Here we turn to 19 elemental crystals, whose density and volume per atom were calculated with vdW-DF-cx. All calculations were made in VASP 6.6.1, and the table below sets out the results.

```
crystal,structure,density (g/cm³),volume per atom (Å³)
Be,P4/mmm,1.3,11.1
Ca,bcc,1.6,41.0
Mg,hcp,1.8,22.9
Mg,bcc,1.8,22.7
Si,P6/mmm,3.1,15.0
C,Pm-3m,3.3,6.1
C,P6_3/mmc,3.5,5.7
Sn,diamond,5.6,35.2
Te,R-3m,6.7,31.5
In,bcc,7.3,26.2
Sn,bcc,7.5,26.3
Cd,bcc,8.7,21.6
Mo,bcc,10.3,15.4
Lu,bcc,10.4,28.0
Ag,fcc,10.7,16.7
Ru,hcp,12.5,13.4
Rh,fcc,12.6,13.6
W,fcc,19.0,16.1
Au,fcc,19.1,17.2
```

The volume per atom and the density do not appear to be related in any clear way for these crystals. It is useful to keep in mind that the density equals the mean atomic mass divided by the volume per atom. Taking the mass in u and the volume in Å³, one multiplies by 1.6605 to express the density in g/cm³. The largest volume per atom in the table belongs to Ca (41.0 Å³), the smallest to C (P6_3/mmc) (5.7 Å³).